**Computed density, lattice parameter a and formation energy of crystals of space group P6_3/mmc that contain carbon**

The table gives density, lattice parameter a and formation energy of 9 crystals of space group P6_3/mmc that contain carbon. These are calculated values, obtained with PBEsol in VASP 6.6.1. Mean atomic mass is included for reference. It is derived from the formula alone.

| crystal | mean atomic mass (u) | density (g/cm³) | a (Å) | formation energy (eV/atom) |
|---|---|---|---|---|
| Ta3RuC2 | 111 | 14.503 | 3.0965 | −0.51 |
| Nb2SnC | 79 | 8.461 | 3.2306 | −0.54 |
| InC | 63 | 6.599 | 3.8387 | 1.40 |
| Ta2Al3C4 | 55 | 8.182 | 3.2752 | −0.30 |
| HfV4C3 | 52 | 7.938 | 2.9157 | −0.45 |
| InCN2 | 39 | 4.541 | 3.6434 | 0.14 |
| Ti3AlC2 | 32 | 4.332 | 3.0512 | −0.84 |
| YAl3C3 | 29 | 3.941 | 3.4145 | −0.34 |
| Ti4Al3C6 | 26 | 4.221 | 3.1809 | −0.56 |

The formation energy of InC is the highest in the set (1.40 eV/atom). The formation energy of Ti3AlC2 is the lowest (−0.84 eV/atom). In most cases, a higher formation energy goes with a larger lattice parameter a. HfV4C3 and Ti4Al3C6 do not fit. With −0.45 eV/atom against −0.56 eV/atom, HfV4C3 has the higher formation energy. Its lattice parameter a, 2.9157 Å, is nonetheless smaller than that of Ti4Al3C6, 3.1809 Å.